## Table of density of states near the Fermi level and work function for films with (110) faces that contain nickel

Listed here are 6 films with (110) faces that contain nickel with their density of states near the Fermi level and work function. The values come from calculations with RPBE, run in VASP 6.6.1. Structural relaxation preceded these calculations and was done with PBEsol.

| crystal | crystal structure | film | DOS within 0.2 eV of the Fermi level (states/eV per atom) | work function (eV) |
|---|---|---|---|---|
| CoNiPd2(110) | Pmm2 | 6.4 Å | 1.30 | 4.845 |
| FeNi(110) | P4/mmm | 5.2 Å | 1.01 | 4.487 |
| Ti3Co2NiSi3(110) | Amm2 | 6.9 Å | 0.85 | 4.014 |
| Al2CoNi(110) | P4/mmm | 4.0 Å | 0.82 | 4.617 |
| ZnNi(110) | P4/mmm | 5.7 Å | 0.42 | 4.372 |
| NiPtSi2(110) | P4mm | 9.2 Å | 0.23 | 4.685 |

Between Ti3Co2NiSi3(110), at 4.014 eV, and CoNiPd2(110), at 4.845 eV, lie all other work functions of the table. The work function gives little guide to the density of states near the Fermi level here.